### Crystals of two elements: net spin moment per atom and density of states at the Fermi level

The table lists net spin moment per atom and density of states at the Fermi level for 7 crystals of two elements. I calculated all values with r2SCAN in the unnamed plane-wave code. Structural relaxation was done separately, with PBEsol.

```
crystal   structure  net moment per atom (μB)  DOS at the Fermi level (states/eV per atom)
MnNi3    Cu3Au type                      1.37                                         0.42
MnCo         P4/mmm                      1.31                                         1.12
MnTe      rock salt                      2.38                                         0.37
MoO2         rutile                      0.67                                         0.18
Co3Se4         C2/m                      0.24                                         0.47
CoRh           Amm2                      1.41                                         0.92
FeNi3    Cu3Au type                      1.32                                         0.62
```

Of all entries, MnCo has the highest density of states at the Fermi level (1.12 states/eV per atom) and MoO2 the lowest (0.18 states/eV per atom). I find no clear relation between the density of states at the Fermi level and the net spin moment per atom in this table. Crystals that contain cobalt (3 of them) show a mean density of states at the Fermi level of 0.84 states/eV per atom. The others show 0.40 states/eV per atom.